The density, volume per atom and minimum optical phonon frequency of crystals of three elements

We calculated the density, volume per atom and minimum optical phonon frequency of 7 crystals of three elements. The method was MACE-MPA-0, and the program was MACE 0.3.16. The results fill the table below.

| crystal | structure | density (g/cm³) | volume per atom (Å³) | min. optical phonon at Γ (cm⁻¹) |
|---|---|---|---|---|
| Na6S5O | P3 | 1.9 | 22.652 | 61.0 |
| SrMgS2 | R-3m | 3.2 | 22.548 | 122.3 |
| Pb2TeS5 | C2/c | 5.7 | 25.738 | -246.8 |
| TiPbSe3 | Amm2 | 5.9 | 27.557 | -35.5 |
| BaMoSb2 | I4/mmm | 6.8 | 29.053 | -125.7 |
| YIn3N4 | Cmmm | 7.5 | 13.481 | 92.7 |
| Mn2ZnNi3 | P4/mmm | 7.8 | 12.420 | 69.5 |

The volume per atom and the minimum optical phonon frequency tend to move in opposite directions. Where the volume per atom is larger, the minimum optical phonon frequency is usually lower. Not every crystal fits. SrMgS2 has a larger volume per atom than Mn2ZnNi3, 22.548 Å³ against 12.420 Å³. Yet its minimum optical phonon frequency is higher, 122.3 cm⁻¹ against 69.5 cm⁻¹. At the top for minimum optical phonon frequency stands SrMgS2, with 122.3 cm⁻¹. At the bottom stands Pb2TeS5, with -246.8 cm⁻¹. The table lists phonon frequencies. Negative values are a common way to write imaginary frequencies. Where they appear, the structure is unstable in this form.